# Values of gap between filled and empty levels and maximum atomic spin moment across point defects in crystals that contain aluminium

The table below holds the gap between filled and empty levels and maximum atomic spin moment of 18 point defects in crystals that contain aluminium, obtained from SCAN calculations performed in VASP. These calculations start from structures relaxed with r2SCAN.

| crystal | crystal structure | defect | gap between filled and empty levels (eV) | max. spin moment of an atom (μB) |
|---|---|---|---|---|
| LaAlO3 | R-3c | 25% Ru | 0.447 | 0.77 |
| YAlO3 | R32 | Hf-doped, cell of 40 atoms | 0.854 | 0.44 |
| AlIn4As5 | R3m | In vacancy (site 2 of 4), cell of 29 atoms | 0.000 | 0.14 |
| AlIn3N4 | P3m1 | In vacancy (site 3 of 3), cell of 31 atoms | 0.413 | 0.57 |
| AlGaIn2N4 | I-4 | 12.5% Cd | 0.000 | 0.17 |
| TaAlO4 | Pbcn | Ta vacancy, cell of 47 atoms | 0.911 | 1.00 |
| YAlN2 | R-3m | Hg-doped, cell of 28 atoms | 0.000 | 0.11 |
| Al3InO6 | R3 | Al vacancy (site 2 of 3), cell of 39 atoms | 0.132 | 0.55 |
| AlN | wurtzite | Mg-doped, cell of 36 atoms | 0.000 | 0.22 |
| GaAl3N4 | P3m1 | Al vacancy (site 3 of 3), cell of 31 atoms | 0.815 | 0.56 |
| Al2SiO5 | P-1 | Mg-doped, cell of 32 atoms | 0.000 | 0.12 |
| ScAl2N3 | Cm | 5.56% C | 0.983 | 0.32 |
| Al3InN4 | P-43m | N vacancy, cell of 31 atoms | 0.000 | 0.07 |
| Al2Ga3As5 | R3m | Fe-doped, cell of 30 atoms | 0.158 | 3.58 |
| MgAl2H8 | – | Al vacancy, sheet, cell of 43 atoms | 2.452 | 0.37 |
| MgAl2O4 | Cmcm | Fe-doped, cell of 42 atoms | 1.140 | 3.63 |
| Al3As2P | Imm2 | Ti-doped, cell of 30 atoms | 0.518 | 0.86 |
| Al2O3 | R-3 | Al vacancy (site 2 of 3), cell of 39 atoms | 0.017 | 0.30 |

In most cases, the gap between filled and empty levels is larger where the maximum atomic spin moment is larger. Compared with the Al vacancy in MgAl2H8, Fe-doped Al2Ga3As5 has a larger maximum atomic spin moment, 3.58 μB against 0.37 μB, and nevertheless a smaller gap between filled and empty levels, 0.158 eV against 2.452 eV. LaAlO3 with 25% Ru and ScAl2N3 with 5.56% C break the trend as well: the maximum atomic spin moment of LaAlO3 with 25% Ru is larger (0.77 μB against 0.32 μB), while its gap between filled and empty levels is smaller (0.447 eV against 0.983 eV). A nearly equal maximum atomic spin moment does not imply a similar gap between filled and empty levels: Fe-doped Al2Ga3As5 and Fe-doped MgAl2O4 show 3.58 μB and 3.63 μB, but 0.158 eV and 1.140 eV.